Each row gives one of 13 crystals of space group Imm2. The columns hold the estimated Vickers hardness, Debye temperature and volume per atom, as calculated with SevenNet-l3i5 in SevenNet 0.13.0.

```
crystal       estimated Vickers hardness (GPa)  elastic Debye temperature (K)  volume per atom (Å³)
AlB2N3                                   25.12                         1187.0                 7.373
AlB2P3                                   10.68                          692.1                13.811
Al5AsP4                                   5.97                          467.2                21.271
Al2Ga3AsP4                                5.87                          393.1                21.277
SiGe                                      5.83                          377.6                21.969
Ga5AsP4                                   5.61                          352.9                21.326
Si3Ge7                                    5.31                          334.0                22.601
AlB2Sb3                                   5.21                          304.3                21.935
Ga4InAs5                                  4.29                          267.7                24.903
Al5Sb2As2P                                4.03                          306.4                25.610
AlIn2SbAs2                                3.08                          219.4                29.789
Al2In3Sb3As2                              2.67                          202.3                31.183
AlGa2In2Sb5                               2.36                          181.8                32.418
```

Crystals with a higher Debye temperature mostly have a higher estimated Vickers hardness as well. The tendency has exceptions. Al5Sb2As2P has a higher Debye temperature than AlB2Sb3, at 306.4 K against 304.3 K. Yet its estimated Vickers hardness is lower, at 4.03 GPa against 5.21 GPa.